Listed below are 10 crystals that contain oxygen together with their mean nearest-neighbour distance and maximum zone-centre phonon frequency without LO shift, as calculated in UPET at the PET-MAD-S 1.6+D3(BJ) level.

```
crystal                    mean nearest-neighbour distance (Å)  max. phonon at Γ, no LO shift (cm⁻¹)
BaO (rock salt)                                          2.760                                 124.7
ZnO (rock salt)                                          2.123                                 270.4
BaSnO3 (cubic perovskite)                                2.230                                 621.8
PdO (P4_2/mmc)                                           2.026                                 650.7
PtO (P4_2/mmc)                                           2.036                                 691.3
Al2O3 (R-3c)                                             1.852                                 754.0
Ba3WO6 (R-3)                                             2.137                                 789.9
SnO2 (P6_222)                                            1.922                                 924.1
LiMoBiO6 (Imma)                                          1.997                                 927.3
H4CN2O (P2_12_12)                                        1.072                                3602.5
```

For the maximum zone-centre phonon frequency without LO shift, the extremes are H4CN2O (3602.5 cm⁻¹) and BaO (124.7 cm⁻¹), the former being the highest and the latter the lowest. There is a tendency, rather than a strict rule, for a higher maximum zone-centre phonon frequency without LO shift to accompany a smaller mean nearest-neighbour distance. One case running against this is Ba3WO6, whose maximum zone-centre phonon frequency without LO shift (789.9 cm⁻¹) exceeds that of PdO (650.7 cm⁻¹) while its mean nearest-neighbour distance (2.137 Å) is larger than that of PdO (2.026 Å).